## Defect formation energy and gap between filled and empty levels, computed for point defects in crystals that contain oxygen

For 7 point defects in crystals that contain oxygen, this entry gives defect formation energy and gap between filled and empty levels as obtained from PBEsol calculations in the unnamed plane-wave code.

<table>
<tr><th>crystal</th><th>crystal structure</th><th>defect</th><th>defect formation energy (eV)</th><th>gap between filled and empty levels (eV)</th></tr>
<tr><td>ZrO2</td><td>P2_1/c</td><td>Li interstitial, cell of 25 atoms</td><td>0.8</td><td>0.000</td></tr>
<tr><td>Ba3MgTaNbO9</td><td>P3m1</td><td>Ba interstitial, cell of 31 atoms</td><td>7.6</td><td>0.000</td></tr>
<tr><td>Mg2VO3</td><td>Immm</td><td>Mg vacancy, cell of 47 atoms</td><td>1.2</td><td>0.000</td></tr>
<tr><td>ZrTiO4</td><td>Pmc2_1</td><td>Ti interstitial, cell of 25 atoms</td><td>0.3</td><td>0.022</td></tr>
<tr><td>LaOF</td><td>R-3m</td><td>La vacancy, cell of 23 atoms</td><td>14.2</td><td>0.145</td></tr>
<tr><td>SnO2</td><td>Pbca</td><td>Sn interstitial, cell of 49 atoms</td><td>4.3</td><td>0.402</td></tr>
<tr><td>Y3Sc2Al3O12</td><td>Ia-3d</td><td>Sc-on-Al antisite, cell of 80 atoms</td><td>-0.5</td><td>4.532</td></tr>
</table>

Across these crystals, defect formation energies and gaps between filled and empty levels vary without evident connection.

Defect energies are given for neutral defects, with atoms exchanged with the pure elements.